**Maximum atomic spin moments across crystals of three elements**

Below are calculated maximum atomic spin moments for 13 crystals of three elements. Method: optB88-vdW, program: SIESTA 5.4.2. The geometries used here were relaxed with PBEsol first. Mean atomic mass comes from the formula alone, not from the calculations.

```
crystal	max. spin moment of an atom (μB)	mean atomic mass (u)
MnFeB2 (Pmc2_1)	1.742	33.10
TiGa3O6 (R3)	0.777	35.30
Co2NiB (Pnma)	1.069	46.84
CrAgO2 (C2/m)	2.557	47.97
BaVS3 (P6_3/mmc)	0.753	56.89
Rb4CrS4 (P-43m)	1.876	58.01
TiCo2Ag (Pmm2)	0.834	68.40
Fe5Cu4Pt (P4/mmm)	2.587	72.85
Fe6NiPt (P4/mmm)	2.654	73.61
Fe5Pd4Pt (P4/mmm)	2.879	90.00
Mn3FeTe4 (P-3m1)	3.498	91.38
FeCoPt2 (Cmmm)	2.949	126.23
FeCoPt2 (P4/mmm)	2.884	126.23
```

- Mean atomic mass and maximum atomic spin moment tend to move together here. The crystals with a higher mean atomic mass mostly show a larger maximum atomic spin moment.
- This does not hold for BaVS3 and MnFeB2, though: the mean atomic mass of BaVS3 is higher (56.89 u compared with 33.10 u), yet its maximum atomic spin moment is smaller than that of MnFeB2 (0.753 μB compared with 1.742 μB).
- The largest maximum atomic spin moment belongs to Mn3FeTe4 (3.498 μB), the smallest to BaVS3 (0.753 μB).